Calculations with LDA in VASP gave the density and lattice parameter a shown here. The set covers 12 crystals with the zinc-blende structure.

```
crystal  density (g/cm³)  a (Å)
AgCl                4.94  5.776
LiF                 2.34  4.191
SnO                 5.96  5.316
NaH                 1.23  5.068
WP                  9.33  5.347
KF                  2.08  5.702
NaF                 2.29  4.955
KBr                 2.18  7.132
ZrCu                5.58  5.688
SiC                 3.28  4.331
NaCl                1.77  6.029
GaAs                5.44  5.611
```

No clear trend links the density to the lattice parameter a here. Only one element is swapped, moving down its group. The density goes down step by step: LiF 2.34 g/cm³, NaF 2.29 g/cm³, KF 2.08 g/cm³. Top of the range in density: WP, 9.33 g/cm³. Bottom: NaH, 1.23 g/cm³.